Effective hole mass and minimum direct gap for a set of crystals that contain aluminium

Here are calculated values for 10 crystals that contain aluminium, covering effective hole mass and minimum direct gap, obtained with GLLB-SC using GPAW. Before these calculations, all structures had been relaxed with PBEsol.

| crystal | structure | hole mass (mₑ) | minimum direct gap (eV) |
|---|---|---|---|
| AlInAs2 | R3m | 0.17 | 1.353 |
| Al3Ga3As4P2 | P3m1 | 0.24 | 1.809 |
| Al3GaAs2P2 | Pm | 0.31 | 2.204 |
| Al2GaAs3 | Imm2 | 0.23 | 2.563 |
| Al7Ga2As6P3 | Cm | 0.29 | 2.820 |
| Al3InP4 | P-43m | 0.39 | 2.961 |
| Al2InN3 | I-4m2 | 0.64 | 3.125 |
| AlGa5N6 | P3m1 | 0.57 | 3.573 |
| ScAl3N4 | C2/m | 0.58 | 4.450 |
| Al5GaN6 | P3m1 | 0.90 | 5.450 |

Looking at the effective hole mass, the extremes are Al5GaN6 at 0.90 mₑ and AlInAs2 at 0.17 mₑ. Crystals with a larger minimum direct gap tend to have a larger effective hole mass as well, though the trend is not strict.

One pair that goes against the trend is Al2GaAs3 and Al3Ga3As4P2. The minimum direct gap is 2.563 eV for Al2GaAs3 and 1.809 eV for Al3Ga3As4P2, while the effective hole mass is 0.23 mₑ and 0.24 mₑ, so the effective hole mass of Al2GaAs3 is smaller despite its larger minimum direct gap. For the 4 crystals that contain nitrogen, the mean effective hole mass is 0.67 mₑ. The rest of the table averages 0.27 mₑ.